# Results for sheets that contain chlorine: work function, layer spacing and mean nearest-neighbour distance

The table lists the work function, layer spacing and mean nearest-neighbour distance of 7 sheets that contain chlorine, calculated with PBE+D3(BJ) in VASP 6.6.1.

| crystal | form | work function (eV) | layer spacing (Å) | mean nearest-neighbour distance (Å) |
|---|---|---|---|---|
| RuCl2O | 3 layers | 5.70 | 5.68 | 2.11 |
| TiCl3 | 2 layers | 5.21 | 5.90 | 2.41 |
| Nb3Cl8 | 2 layers | 4.55 | 6.18 | 2.47 |
| NbBiCl | 3 layers | 3.75 | 7.53 | 2.70 |
| TiClO | 2 layers | 5.15 | 7.54 | 2.13 |
| ZrCl | turned 180°, Cl over Zr | 3.83 | 8.88 | 2.63 |
| YCl | 3 layers | 4.77 | 9.35 | 2.76 |

The largest layer spacing belongs to YCl, at 9.35 Å. The smallest layer spacing belongs to RuCl2O, at 5.68 Å. There is a general trend in the table. When the mean nearest-neighbour distance is larger, the layer spacing is in most cases larger as well. An exception can be seen in Nb3Cl8 and TiClO. With a mean nearest-neighbour distance of 2.47 Å against 2.13 Å, Nb3Cl8 has the larger mean nearest-neighbour distance, and still its layer spacing is smaller: 6.18 Å against 7.54 Å for TiClO. Compare RuCl2O and TiClO. With a mean nearest-neighbour distance of 2.11 Å and 2.13 Å, they are almost alike in this respect, yet the layer spacing is 5.68 Å for RuCl2O and 7.54 Å for TiClO.